### Minimum direct gap, electron affinity and ionisation energy of films with (0001) faces from calculation

Using VASP, we computed the minimum direct gap, electron affinity and ionisation energy of 13 films with (0001) faces at the r2SCAN level. The results are listed in the table. The structures entering the calculations were taken from an earlier relaxation with PBEsol.

| crystal | crystal structure | film | minimum direct gap (eV) | electron affinity (eV) | ionisation energy (eV) |
|---|---|---|---|---|---|
| Al2O3(0001) | – | 9 Å, Al at the surface | 5.7 | 1.3 | 7.017 |
| MgGeO3(0001) | R-3 | 9.2 Å | 4.7 | 1.6 | 6.152 |
| Na3Sb(0001) | P6_3/mmc | 18.9 Å | 1.0 | 1.9 | 2.904 |
| Ba3GaN3(0001) | – | 8 Å, Ga at the surface | 1.0 | 2.1 | 2.939 |
| Bi2O3(0001) | R-3c | 4.6 Å | 2.2 | 2.5 | 4.762 |
| TiZnO3(0001) | R-3 | 4.6 Å | 3.6 | 3.0 | 6.250 |
| Si3N4(0001) | – | 7 Å, N at the surface | 2.4 | 3.6 | 6.007 |
| Ge(0001) | P6_3/mmc | 6.6 Å, H-capped | 1.0 | 3.7 | 4.768 |
| GeSn(0001) | R-3m | 21.2 Å, H-capped | 0.2 | 4.4 | 4.550 |
| SiO2(0001) | P3_121 | 5.5 Å | 4.2 | 4.5 | 8.590 |
| In2O3(0001) | R-3c | 7.3 Å | 2.2 | 4.8 | 6.995 |
| Te(0001) | P3_221 | 11.9 Å | 0.6 | 5.0 | 5.350 |
| GeO2(0001) | P3_221 | 5.7 Å | 2.6 | 5.9 | 8.518 |

The ionisation energy ranges from 2.904 eV for Na3Sb(0001) to 8.590 eV for SiO2(0001). A larger minimum direct gap is, for most of the crystals, accompanied by a higher ionisation energy. This trend is not without exceptions. MgGeO3(0001) has a larger minimum direct gap than GeO2(0001) (4.7 eV against 2.6 eV), yet its ionisation energy is lower (6.152 eV against 8.518 eV). Al2O3(0001) and SiO2(0001) provide another counterexample, since Al2O3(0001) combines the larger minimum direct gap of the two (5.7 eV vs. 4.2 eV) with an ionisation energy that is lower than that of SiO2(0001) (7.017 eV vs. 8.590 eV). The mean ionisation energy is 6.898 eV among the 7 crystals that contain oxygen and 4.420 eV among the remaining ones.